### Computed ionisation energy, electron affinity and band gap for films with (100) faces that contain oxygen

LDA calculations performed in SIESTA 5.4.2 provide the ionisation energy, electron affinity and band gap of the 6 films with (100) faces that contain oxygen collected here. The calculations were performed on structures relaxed beforehand with PBE.

\begin{tabular}{lrrrrr}
\hline
crystal & crystal structure & film & ionisation energy (eV) & electron affinity (eV) & band gap (eV) \\
\hline
YZnAsO(100) & P4/nmm & 7.9 Å & 3.7 & 2.5 & 1.16 \\
YClO(100) & P4/nmm & 5.9 Å & 6.6 & 3.4 & 3.21 \\
SnO2(100) & P4\_2/nmc & 14.4 Å & 7.0 & 6.8 & 0.22 \\
AlGaO3(100) & C2/m & 17.7 Å & 7.2 & 4.4 & 2.85 \\
CdSiO3(100) & C2/m & 13.5 Å & 7.4 & 5.4 & 1.98 \\
SnSiO4(100) & P-42\_1m & 4.5 Å & 8.1 & 5.8 & 2.37 \\
\hline
\end{tabular}

A higher ionisation energy is, for most entries, accompanied by a larger electron affinity. The trend does not hold for CdSiO3(100) and SnO2(100). Although the ionisation energy of CdSiO3(100), 7.4 eV, is higher than that of SnO2(100), 7.0 eV, the electron affinity of CdSiO3(100) (5.4 eV) is smaller than that of SnO2(100) (6.8 eV). With 8.1 eV, SnSiO4(100) has the highest ionisation energy of all entries, whereas the ionisation energy of YZnAsO(100), 3.7 eV, is the lowest.